Point defects in crystals that contain zirconium: defect formation energy, maximum gap near the Fermi level and maximum shift of a host atom

Below are defect formation energy, maximum gap near the Fermi level and maximum shift of a host atom of 15 point defects in crystals that contain zirconium. All values were calculated in the unnamed code with r2SCAN+rVV10.

| crystal | crystal structure | defect | defect formation energy (eV) | max. gap near the Fermi level (eV) | max. shift of a host atom (Å) |
|---|---|---|---|---|---|
| ZrVF6 | Fm-3m | F interstitial, cell of 33 atoms | -2.9 | 1.841 | 0.48 |
| ZrTi2Pb3O9 | Cm | Zr-on-Pb antisite (5-fold site), cell of 30 atoms | -2.1 | 2.612 | 0.62 |
| ZrPtTeS3 | P3m1 | S-on-Te antisite, cell of 24 atoms | -0.4 | 0.402 | 0.15 |
| ZrHf3O8 | P-4m2 | Zr-on-Hf antisite (site 2 of 2), cell of 48 atoms | 0.1 | 4.914 | 0.01 |
| Zr2TiSnN4Cl4 | Fmm2 | Ti-on-Zr antisite, cell of 36 atoms | 0.7 | 1.692 | 0.19 |
| Ba2ZrTiO6 | P4mm | Li interstitial, cell of 31 atoms | 1.2 | 3.163 | 0.39 |
| Zr2HfTiO8 | I-42m | Ti-on-Zr antisite, cell of 48 atoms | 1.5 | 3.558 | 0.17 |
| ZrHfGe2O8 | I-4 | Li interstitial, cell of 25 atoms | 1.7 | 4.791 | 0.18 |
| ZrSnS4 | P2/m | S vacancy (next to 2 Sn and 1 Zr), cell of 23 atoms | 1.7 | 0.683 | 0.44 |
| ZrO2 | P4_2/nmc | Li interstitial, cell of 25 atoms | 1.9 | 4.351 | 0.25 |
| Zr3Ni3Sb4 | I-43d | Sb interstitial, cell of 41 atoms | 4.8 | 0.278 | 1.23 |
| ZrTiPb2O6 | P4mm | O vacancy (next to 1 Ti), cell of 29 atoms | 5.1 | 1.480 | 0.69 |
| ZrTi3O8 | P2/m | O vacancy (site 2 of 4), cell of 47 atoms | 5.3 | 2.406 | 0.30 |
| ZrHf2Si4SnO16 | Immm | O vacancy (site 2 of 5), cell of 23 atoms | 6.4 | 1.827 | 0.30 |
| ZrHfO4 | I4_1/a | Hf vacancy, cell of 23 atoms | 17.4 | 3.288 | 0.21 |

Of all entries, the Hf vacancy in ZrHfO4 has the highest defect formation energy and the F interstitial in ZrVF6 the lowest defect formation energy, at 17.4 eV and -2.9 eV. Maximum shift of a host atom and defect formation energy show no clear relation in this table. Defect energies are for neutral defects, with atoms exchanged with the pure elements.